Calculations with PBEsol, carried out in SIESTA 5.4.2, provided the volume per atom and density of the 10 crystals of space group C2/m given in the table. The column for the mean atomic mass contains no calculated results, since this quantity is determined by the formula.

```
crystal	volume per atom (Å³)	mean atomic mass (u)	density (g/cm³)
HgSn2Pb3Te6	31.69	152.10	7.971
Ca4ScNbSe8	26.26	66.42	4.200
MoAs2	16.91	81.93	8.047
LaYN2	16.36	63.96	6.493
Ba2LaTaO6	15.92	69.05	7.203
Sr2LaTaN4	15.48	68.89	7.391
ZrHf5C6	12.36	87.98	11.822
Ni2Cu3	10.83	61.60	9.447
TaWC2	10.64	97.20	15.173
Co4Ni	10.40	58.89	9.405
```

The volume per atom is largest for HgSn2Pb3Te6 (31.69 Å³) and smallest for Co4Ni (10.40 Å³). Where the density is higher, the volume per atom is mostly smaller.

Counter to this tendency, the volume per atom of HgSn2Pb3Te6 (31.69 Å³) is larger than that of LaYN2 (16.36 Å³), even though the density of HgSn2Pb3Te6 is higher (7.971 g/cm³ vs 6.493 g/cm³). The higher density of HgSn2Pb3Te6 compared with LaYN2, despite its larger volume per atom, is explained by the higher mean atomic mass of HgSn2Pb3Te6, 152.10 u against 63.96 u. HgSn2Pb3Te6 and MoAs2 have nearly the same density (7.971 g/cm³ and 8.047 g/cm³), but their volumes per atom differ clearly (31.69 Å³ and 16.91 Å³).

Whether every one of these crystals can be synthesised cannot be determined from such calculations, and some are known only as hypothetical structures.